### Calculated volume per atom, Fermi velocity and density for crystals of three elements

We calculated volume per atom, Fermi velocity and density for 10 crystals of three elements. The method was vdW-DF-cx and the program was Quantum ESPRESSO. The results are collected in the table below. The mean atomic mass is not a calculated result. It follows directly from the formula of each crystal.

```
crystal	volume per atom (Å³)	mean atomic mass (u)	mean Fermi velocity (×10⁵ m/s)	density (g/cm³)
TaWN2 (P3m1)	12.3	98.20	2.671	13.28
CdAg2Au (Heusler)	17.5	131.28	13.645	12.45
RuWN2 (P3m1)	11.2	78.23	3.748	11.58
WMoN2 (P3m1)	11.6	76.95	3.702	11.02
AlWN2 (P3m1)	11.1	59.71	2.424	8.94
InCd2Ag (F-43m)	20.9	111.88	12.788	8.90
LiCdAg2 (Heusler)	17.1	83.77	12.108	8.16
MgCdAg2 (Heusler)	18.0	88.11	13.792	8.14
ZrTiN2 (P4/mmm)	10.8	41.78	7.415	6.43
Li2InAg (F-43m)	17.4	59.14	10.286	5.65
```

The volume per atom and the Fermi velocity tend to move together. A crystal with a larger volume per atom usually has a higher Fermi velocity as well. Not every pair fits. Compare TaWN2 (volume per atom 12.3 Å³, Fermi velocity 2.671 ×10⁵ m/s) with ZrTiN2 (volume per atom 10.8 Å³, Fermi velocity 7.415 ×10⁵ m/s). The volume per atom is larger for TaWN2, and yet the Fermi velocity is lower. Of the crystals in the table, 4 contain tungsten. These have a mean Fermi velocity of 3.136 ×10⁵ m/s. The other crystals have a mean of 11.672 ×10⁵ m/s. MgCdAg2 has the highest Fermi velocity in the table, 13.792 ×10⁵ m/s. At the other end, AlWN2 has the lowest Fermi velocity, 2.424 ×10⁵ m/s.